**Computed effective electron mass and density of crystals of four elements**

The table lists the effective electron mass and density of 13 crystals of four elements, calculated with rev-vdW-DF2 in VASP.

```
crystal             electron mass (mₑ)  density (g/cm³)
Zn2Ge3Sn3O8 (P4mm)                0.68            5.339
TaPb3PO8 (R3m)                    0.66            8.164
Mg2CdSnO4 (Pm)                    0.64            5.519
WMoSe2S2 (P-6m2)                  0.64            7.238
NbPb2BiO6 (Pmm2)                  0.54            7.943
SrSnI2Br2 (R3m)                   0.40            4.386
AlGaBN3 (Cmcm)                    0.38            4.110
AlGaIn2Te4 (P3m1)                 0.27            5.175
GaInBN3 (Cmcm)                    0.23            5.655
BiSbSeS2 (R3m)                    0.20            6.042
Ga2B2AsN3 (P-6m2)                 0.18            4.093
Bi5SbTe2S7 (Cm)                   0.14            6.550
BiSbTe2Se (R3m)                   0.10            6.948
```

The highest density in the set belongs to TaPb3PO8, at 8.164 g/cm³, while Ga2B2AsN3 has the lowest density, at 4.093 g/cm³. No systematic trend connects the effective electron mass with the density in the table.

Whether each of these crystals can be synthesised is not established by such calculations. Some of them exist only on paper.